## Computed effective electron mass and minimum direct gap of crystals of three elements

This file holds effective electron mass and minimum direct gap for 21 crystals of three elements. The values come from PBE calculations run in VASP. The mean atomic mass is not a calculated result. It follows from the formula.

| crystal | structure | electron mass (mₑ) | mean atomic mass (u) | minimum direct gap (eV) |
|---|---|---|---|---|
| TlClO4 | F-43m | 0.785 | 50.6 | 4.6 |
| HfSiO4 | P-3m1 | 0.776 | 45.1 | 3.9 |
| Zr4HfO10 | I4/m | 0.857 | 46.9 | 3.6 |
| Li3SbO4 | P-43m | 0.797 | 25.8 | 3.6 |
| Pb2SO5 | C2/m | 0.590 | 65.8 | 3.2 |
| LiSbO3 | R-3 | 0.437 | 35.3 | 3.0 |
| LiAgH2 | Pmn2_1 | 0.591 | 29.2 | 2.0 |
| Mg4PdO6 | R-3c | 0.565 | 27.2 | 2.0 |
| LaScO3 | Pmm2 | 0.671 | 46.4 | 1.8 |
| Tl6TeO6 | R-3 | 0.465 | 111.5 | 1.6 |
| AgSbS2 | C2/c | 0.603 | 73.4 | 1.5 |
| Mg4As2O9 | P-3 | 0.365 | 26.1 | 1.5 |
| HfSn3O8 | Pmm2 | 0.220 | 55.2 | 1.5 |
| LaInS3 | P3m1 | 0.287 | 70.0 | 1.4 |
| GePN3 | Amm2 | 0.449 | 29.1 | 1.1 |
| NaSnP | P6_3mc | 0.279 | 57.6 | 1.0 |
| ScBiN2 | C2/m | 0.452 | 70.5 | 0.9 |
| ZnCdTe2 | Pmm2 | 0.063 | 108.2 | 0.7 |
| ZnCd5S6 | C2/m | 0.369 | 68.3 | 0.7 |
| LiZnAs | half-Heusler | 0.044 | 49.1 | 0.5 |
| Zn5CdO6 | Pmm2 | 0.078 | 44.6 | 0.4 |

The table shows a trend. Where the minimum direct gap is larger, the effective electron mass is mostly larger. One exception is LiSbO3. It has a larger minimum direct gap than AgSbS2 (3.0 eV against 1.5 eV), but its effective electron mass is smaller (0.437 mₑ against 0.603 mₑ).